Listed here are 10 crystals that contain aluminium with their maximum atomic spin moment and mean nearest-neighbour distance. The values come from calculations with PBE, run in GPAW 26.7.0.

```
crystal      structure  max. spin moment of an atom (μB)  mean nearest-neighbour distance (Å)
Mn2AlAgO6       P4/mmm                             2.686                               1.9937
AlCo2Ni          P-6m2                             1.446                               2.4833
Al3Cu4PtRu4         Cm                             0.308                               2.4314
Mn3Al            Fm-3m                             0.989                               2.4769
AlCoAg2        Heusler                             1.377                               2.7032
AlCo         NiAs type                             0.666                               2.4941
MnAl2Te4         I-42m                             4.056                               2.6720
Al2FeCoAs2        R-3m                             0.374                               2.4202
AlFe3C           Pm-3m                             1.127                               2.0398
AlInCo2Cu2       P-6m2                             1.061                               2.4397
```

Across these crystals, mean nearest-neighbour distances and maximum atomic spin moments vary without evident connection. Between Al3Cu4PtRu4, at 0.308 μB, and MnAl2Te4, at 4.056 μB, lie all other maximum atomic spin moments of the table.